### Films with (100) faces: density of states near the Fermi level and surface energy

The table lists the density of states near the Fermi level and surface energy of 7 films with (100) faces, calculated with PBEsol in CP2K 2026.2.

\begin{tabular}{lrrrr}
\hline
crystal & crystal structure & film & DOS within 0.2 eV of the Fermi level (states/eV per atom) & surface energy (J/m²) \\
\hline
TiWO4(100) & Pmma & 7.9 Å & 0.242 & 1.1 \\
K2Au3(100) & Immm & 4.8 Å & 0.396 & 0.5 \\
RuB2(100) & Pmmn & 8.6 Å & 0.287 & 2.9 \\
Rh2Sn(100) & Pnma & 5.5 Å & 1.305 & 1.2 \\
NiGe(100) & Pnma & 8.0 Å & 0.568 & 2.0 \\
CdAg3(100) & Pnnm & 7.5 Å & 0.365 & 1.0 \\
HfSi2(100) & Cmcm & 5.5 Å & 0.692 & 2.2 \\
\hline
\end{tabular}

In this table, the surface energy and the density of states near the Fermi level show no clear relation. The highest surface energy belongs to RuB2(100), at 2.9 J/m², while K2Au3(100) has the lowest, at 0.5 J/m².